Computed volume per atom and elastic constant C12 for crystals of three elements

For 9 crystals of three elements, the table lists the volume per atom and elastic constant C12 as computed with r2SCAN. I ran all calculations in the unnamed code.

| crystal | structure | volume per atom (Å³) | C12 (GPa) |
|---|---|---|---|
| LaY4N5 | R-3m | 15.408 | 84 |
| Lu2Ga8Cu | P4/mmm | 17.561 | 50 |
| ZnSnP2 | I-42d | 22.602 | 54 |
| HfSiC2 | P3m1 | 13.101 | 98 |
| LiCo2Sn | Heusler | 12.684 | 105 |
| MnAl2Si | P6_3/mmc | 13.554 | 141 |
| Al3NiCu | P3m1 | 13.985 | 80 |
| RbGeI3 | cubic perovskite | 40.947 | 7 |
| V2FeMo | Heusler | 12.853 | 126 |

In terms of volume per atom, RbGeI3 (40.947 Å³) and LiCo2Sn (12.684 Å³) mark the two ends of the set. Crystals with a larger volume per atom tend to have a lower elastic constant C12. An exception is found for MnAl2Si and LiCo2Sn: the volume per atom of MnAl2Si is larger (13.554 Å³ against 12.684 Å³), yet its elastic constant C12 is higher (141 GPa against 105 GPa).